### Maximum atomic spin moment and gap between filled and empty levels for a set of point defects in crystals that contain oxygen

Below are calculated maximum atomic spin moment and gap between filled and empty levels for 6 point defects in crystals that contain oxygen. The calculations used HSE06@PBE and ran in GPAW 26.7.0. A separate method, PBEsol, was used earlier to relax the crystal structures.

| crystal | crystal structure | defect | max. spin moment of an atom (μB) | gap between filled and empty levels (eV) |
|---|---|---|---|---|
| SiO2 | Ima2 | Si vacancy, cell of 35 atoms | 0.559 | 0.982 |
| Al2O3 | R-3c | Ge-doped, cell of 40 atoms | 0.276 | 1.269 |
| ZrO2 | P4_2/nmc | Zr vacancy, −1.2% biaxial strain in the (001) plane, cell of 23 atoms | 0.406 | 1.381 |
| Si3GeO8 | C2 | Sb-doped, cell of 24 atoms | 0.190 | 1.826 |
| SnSiO4 | C222_1 | 12.5% P | 0.315 | 2.130 |
| NaNO3 | R-3c | 4.17% Cl | 0.178 | 2.615 |

Sort the crystals by maximum atomic spin moment, and the gap between filled and empty levels mostly falls as you go. The tendency does not hold for the Zr vacancy in ZrO2 and Ge-doped Al2O3. With 0.406 μB against 0.276 μB, the Zr vacancy in ZrO2 has the larger maximum atomic spin moment, but with 1.381 eV against 1.269 eV, its gap between filled and empty levels is larger.